### Computed density of states near the Fermi level and Fermi velocity of crystals of three elements

The following density of states near the Fermi level and Fermi velocity of 13 crystals of three elements were calculated with the unnamed code at the HSE12 level. All crystal structures are those relaxed with r2SCAN before the present runs. Mean atomic masses are taken from the formulas, not from the calculations.

```json
[
  {"crystal": "Sc2SeS", "structure": "R-3m", "mean atomic mass (u)": 50.24, "DOS within 0.2 eV of the Fermi level (states/eV per atom)": 0.34, "mean Fermi velocity (×10⁵ m/s)": 5.2},
  {"crystal": "La2SiGe", "structure": "Amm2", "mean atomic mass (u)": 94.63, "DOS within 0.2 eV of the Fermi level (states/eV per atom)": 0.58, "mean Fermi velocity (×10⁵ m/s)": 3.9},
  {"crystal": "La2ZnSi", "structure": "Amm2", "mean atomic mass (u)": 92.82, "DOS within 0.2 eV of the Fermi level (states/eV per atom)": 0.55, "mean Fermi velocity (×10⁵ m/s)": 2.8},
  {"crystal": "La2InSi", "structure": "Amm2", "mean atomic mass (u)": 105.18, "DOS within 0.2 eV of the Fermi level (states/eV per atom)": 0.74, "mean Fermi velocity (×10⁵ m/s)": 3.0},
  {"crystal": "Ti2SiGe", "structure": "Cmmm", "mean atomic mass (u)": 49.11, "DOS within 0.2 eV of the Fermi level (states/eV per atom)": 0.36, "mean Fermi velocity (×10⁵ m/s)": 4.6},
  {"crystal": "W2SiGe", "structure": "Cmmm", "mean atomic mass (u)": 117.10, "DOS within 0.2 eV of the Fermi level (states/eV per atom)": 0.50, "mean Fermi velocity (×10⁵ m/s)": 8.6},
  {"crystal": "La2AlSi", "structure": "Amm2", "mean atomic mass (u)": 83.22, "DOS within 0.2 eV of the Fermi level (states/eV per atom)": 0.66, "mean Fermi velocity (×10⁵ m/s)": 3.5},
  {"crystal": "AgPtBi2", "structure": "P-3m1", "mean atomic mass (u)": 180.23, "DOS within 0.2 eV of the Fermi level (states/eV per atom)": 0.28, "mean Fermi velocity (×10⁵ m/s)": 9.4},
  {"crystal": "Mo2SiGe", "structure": "Cmmm", "mean atomic mass (u)": 73.15, "DOS within 0.2 eV of the Fermi level (states/eV per atom)": 0.60, "mean Fermi velocity (×10⁵ m/s)": 7.0},
  {"crystal": "Ta2SiGe", "structure": "Cmmm", "mean atomic mass (u)": 115.65, "DOS within 0.2 eV of the Fermi level (states/eV per atom)": 0.30, "mean Fermi velocity (×10⁵ m/s)": 10.0},
  {"crystal": "Sc2TeSe", "structure": "R-3m", "mean atomic mass (u)": 74.12, "DOS within 0.2 eV of the Fermi level (states/eV per atom)": 0.38, "mean Fermi velocity (×10⁵ m/s)": 4.2},
  {"crystal": "NiAuSn2", "structure": "P-3m1", "mean atomic mass (u)": 123.27, "DOS within 0.2 eV of the Fermi level (states/eV per atom)": 0.33, "mean Fermi velocity (×10⁵ m/s)": 10.2},
  {"crystal": "CoAuSn2", "structure": "P-3m1", "mean atomic mass (u)": 123.33, "DOS within 0.2 eV of the Fermi level (states/eV per atom)": 0.36, "mean Fermi velocity (×10⁵ m/s)": 9.8}
]
```

The densities of states near the Fermi level span 0.28 states/eV per atom (AgPtBi2) to 0.74 states/eV per atom (La2InSi). Crystals with a higher density of states near the Fermi level mostly have a lower Fermi velocity, though not without exception. The tendency does not hold for Mo2SiGe and Sc2TeSe. With a higher density of states near the Fermi level (0.60 states/eV per atom against 0.38 states/eV per atom), Mo2SiGe still has a higher Fermi velocity (7.0 ×10⁵ m/s against 4.2 ×10⁵ m/s). Another counterexample comes from W2SiGe, whose density of states near the Fermi level (0.50 states/eV per atom) is higher than that of Ti2SiGe (0.36 states/eV per atom). Its Fermi velocity, however, is higher, at 8.6 ×10⁵ m/s versus 4.6 ×10⁵ m/s for Ti2SiGe. The 4 crystals that contain lanthanum have a mean density of states near the Fermi level of 0.63 states/eV per atom, the others one of 0.38 states/eV per atom.